A table of films with (001) faces with work function and mean nearest-neighbour distance

We ran PBEsol in the unnamed plane-wave code on 10 films with (001) faces. What came out is the work function and mean nearest-neighbour distance you see in the table.

```json
[
  {"crystal": "YSc(001)", "crystal structure": "–", "film": "10 Å, Sc at the surface", "work function (eV)": 2.81, "mean nearest-neighbour distance (Å)": 3.26},
  {"crystal": "Al2In3Ag2(001)", "crystal structure": "–", "film": "7 Å, Al at the surface", "work function (eV)": 4.29, "mean nearest-neighbour distance (Å)": 2.83},
  {"crystal": "Au2Pd(001)", "crystal structure": "I4/mmm", "film": "12.1 Å", "work function (eV)": 5.29, "mean nearest-neighbour distance (Å)": 2.78},
  {"crystal": "V4Pd5(001)", "crystal structure": "I4/mmm", "film": "7.4 Å", "work function (eV)": 4.51, "mean nearest-neighbour distance (Å)": 2.51},
  {"crystal": "ZrRuP(001)", "crystal structure": "Pnma", "film": "10.9 Å", "work function (eV)": 3.51, "mean nearest-neighbour distance (Å)": 2.47},
  {"crystal": "TiPtSi(001)", "crystal structure": "Pnma", "film": "14.7 Å", "work function (eV)": 4.34, "mean nearest-neighbour distance (Å)": 2.46},
  {"crystal": "CoIrSiGe(001)", "crystal structure": "P2_1", "film": "9.4 Å", "work function (eV)": 4.81, "mean nearest-neighbour distance (Å)": 2.35},
  {"crystal": "Ba2MoO4(001)", "crystal structure": "I4/mmm", "film": "13.5 Å", "work function (eV)": 1.04, "mean nearest-neighbour distance (Å)": 2.22},
  {"crystal": "ZrTi2C3(001)", "crystal structure": "–", "film": "13 Å, Zr at the surface", "work function (eV)": 3.67, "mean nearest-neighbour distance (Å)": 2.13},
  {"crystal": "FeCoMoB4(001)", "crystal structure": "–", "film": "12 Å, Fe at the surface", "work function (eV)": 4.70, "mean nearest-neighbour distance (Å)": 1.93}
]
```

The mean nearest-neighbour distance runs from 1.93 Å for FeCoMoB4(001) up to 3.26 Å for YSc(001). Compare the work function with the mean nearest-neighbour distance. There's no clear pattern in this table.